Listed here are 7 crystals of four elements with their minimum optical phonon frequencies, calculated at the SevenNet-l3i5 level using SevenNet. I obtained the mean atomic mass from the formula, not from the calculations.

```json
[
  {"crystal": "BaSr2Hf3O9", "structure": "P4/mmm", "min. optical phonon at Γ (cm⁻¹)": 19.62, "mean atomic mass (u)": 66},
  {"crystal": "Mg2ZnHgO4", "structure": "P4mm", "min. optical phonon at Γ (cm⁻¹)": 49.74, "mean atomic mass (u)": 47},
  {"crystal": "Al6CoCu4Rh", "structure": "P2/m", "min. optical phonon at Γ (cm⁻¹)": -58.21, "mean atomic mass (u)": 48},
  {"crystal": "Sr2TiPbO6", "structure": "Fm-3m", "min. optical phonon at Γ (cm⁻¹)": -166.10, "mean atomic mass (u)": 53},
  {"crystal": "Cs2LiLuCl6", "structure": "R-3m", "min. optical phonon at Γ (cm⁻¹)": 26.59, "mean atomic mass (u)": 66},
  {"crystal": "MgBeGe2As4", "structure": "I-4", "min. optical phonon at Γ (cm⁻¹)": 57.80, "mean atomic mass (u)": 60},
  {"crystal": "MgZnIn4O8", "structure": "F-43m", "min. optical phonon at Γ (cm⁻¹)": 77.78, "mean atomic mass (u)": 48}
]
```

In this table, the mean atomic mass and the minimum optical phonon frequency show no clear relation to each other. Averaged over the 3 crystals that contain magnesium, the minimum optical phonon frequency is 61.77 cm⁻¹. For the rest of the table, the mean is -44.52 cm⁻¹. Negative entries in this table of phonon frequencies denote imaginary frequencies, and they show that the structure is not stable as given.